# Elastic constant C33, isotopically pure lattice thermal conductivity at 300 K, Poisson's ratio and elastic constant C13 of crystals of space group P3m1

This brief collects calculated values of elastic constant C33, isotopically pure lattice thermal conductivity at 300 K, Poisson's ratio and elastic constant C13 for 8 crystals of space group P3m1. All calculations were done with PET-OMat-S+D3(BJ) in UPET.

```json
[
  {"crystal": "Al2AsP", "C33 (GPa)": 164.4, "lattice thermal conductivity at 300 K, single isotopes (W/(m K))": 47.6, "Poisson's ratio": 0.276, "C13 (GPa)": 38.92},
  {"crystal": "Ga5InP6", "C33 (GPa)": 172.6, "lattice thermal conductivity at 300 K, single isotopes (W/(m K))": 43.0, "Poisson's ratio": 0.266, "C13 (GPa)": 35.79},
  {"crystal": "GaInP2", "C33 (GPa)": 157.0, "lattice thermal conductivity at 300 K, single isotopes (W/(m K))": 40.5, "Poisson's ratio": 0.277, "C13 (GPa)": 35.09},
  {"crystal": "Ga5InAs6", "C33 (GPa)": 137.8, "lattice thermal conductivity at 300 K, single isotopes (W/(m K))": 13.7, "Poisson's ratio": 0.270, "C13 (GPa)": 29.86},
  {"crystal": "GaInBP3", "C33 (GPa)": 211.7, "lattice thermal conductivity at 300 K, single isotopes (W/(m K))": 9.1, "Poisson's ratio": 0.352, "C13 (GPa)": 56.22},
  {"crystal": "Zn3TeS2", "C33 (GPa)": 121.8, "lattice thermal conductivity at 300 K, single isotopes (W/(m K))": 8.2, "Poisson's ratio": 0.309, "C13 (GPa)": 37.67},
  {"crystal": "Zn2TeS", "C33 (GPa)": 115.4, "lattice thermal conductivity at 300 K, single isotopes (W/(m K))": 7.5, "Poisson's ratio": 0.332, "C13 (GPa)": 33.64},
  {"crystal": "Ga5InSb6", "C33 (GPa)": 98.4, "lattice thermal conductivity at 300 K, single isotopes (W/(m K))": 6.0, "Poisson's ratio": 0.280, "C13 (GPa)": 25.61}
]
```

On the whole, the isotopically pure lattice thermal conductivity at 300 K and the Poisson's ratio move in opposite directions: a higher isotopically pure lattice thermal conductivity at 300 K mostly goes with a lower Poisson's ratio. One exception is GaInBP3. Its isotopically pure lattice thermal conductivity at 300 K of 9.1 W/(m K) is higher than the 6.0 W/(m K) of Ga5InSb6, but its Poisson's ratio, 0.352, is higher than that of Ga5InSb6, 0.280. Along the group series Ga5InP6 0.266, Ga5InAs6 0.270, Ga5InSb6 0.280, the Poisson's ratio increases without a break.